The table lists mean nearest-neighbour distance, work function and surface energy for 11 films that contain tin. All values were calculated with PBEsol in the unnamed plane-wave code.

| crystal | crystal structure | film | mean nearest-neighbour distance (Å) | work function (eV) | surface energy (J/m²) |
|---|---|---|---|---|---|
| Na3Sn(100) | I4/mmm | 7.2 Å | 3.1340 | 2.54 | 0.351 |
| InAuSn(11-20) | R-3m | 4.7 Å | 2.8029 | 4.23 | 0.641 |
| CdSnSb2(11-20) | R3m | 6.9 Å | 2.7897 | 4.80 | 0.417 |
| AgSnBi(11-20) | R-3m | 4.5 Å | 2.7895 | 4.30 | 0.510 |
| CuAgSn(001) | I4/mmm | 6.6 Å | 2.7658 | 4.49 | 0.846 |
| MgAu2Sn2Pb(11-20) | R3m | 4.6 Å | 2.7340 | 4.04 | 0.662 |
| PdPt2Sn6(10-10) | P-3m1 | 7.9 Å | 2.7036 | 4.43 | 0.870 |
| Zr2AuIrSn2(11-20) | R3m | 11.3 Å | 2.6836 | 4.29 | 1.871 |
| MgNi2Sn(110) | Heusler | 12.9 Å | 2.5819 | 4.19 | 1.166 |
| Ni3Sn4(001) | C2/m | 15.0 Å | 2.5469 | 4.38 | 1.080 |
| CoAgSn2(100) | Pmn2_1 | 3.9 Å | 2.4365 | 4.04 | 0.850 |

Na3Sn(100) has the largest mean nearest-neighbour distance in the table, at 3.1340 Å. CoAgSn2(100) has the smallest, at 2.4365 Å. In most cases, the crystal with the larger mean nearest-neighbour distance has the lower surface energy. An exception: Zr2AuIrSn2(11-20) has a larger mean nearest-neighbour distance than CoAgSn2(100) (2.6836 Å against 2.4365 Å), yet its surface energy of 1.871 J/m² is higher than the 0.850 J/m² of CoAgSn2(100).